## Calculated values of band gap, mean nearest-neighbour distance and effective electron mass for crystals that contain bromine

This table collects our rev-vdW-DF2 results for the band gap, mean nearest-neighbour distance and effective electron mass of 6 crystals that contain bromine. We run all calculations in VASP.

| crystal | band gap (eV) | mean nearest-neighbour distance (Å) | electron mass (mₑ) |
|---|---|---|---|
| ZnCdBr4 (P2/m) | 2.676 | 2.678 | 0.25 |
| AlTlBr4 (C2/m) | 2.474 | 2.638 | 0.77 |
| Bi2BrClO2 (P4mm) | 2.329 | 2.600 | 0.40 |
| CdGe2Br6 (P-3m1) | 2.132 | 2.822 | 0.34 |
| MnZnBr4 (P2/m) | 1.278 | 2.648 | 0.93 |
| CdNi2Br6 (C2/m) | 0.689 | 2.566 | 1.82 |

Of all entries, ZnCdBr4 shows the largest band gap (2.676 eV) and CdNi2Br6 the smallest band gap (0.689 eV). In most cases, a larger effective electron mass goes with a smaller band gap. AlTlBr4 and CdGe2Br6 go against this tendency: AlTlBr4 has the larger effective electron mass (0.77 mₑ against 0.34 mₑ), yet its band gap is larger, 2.474 eV against 2.132 eV.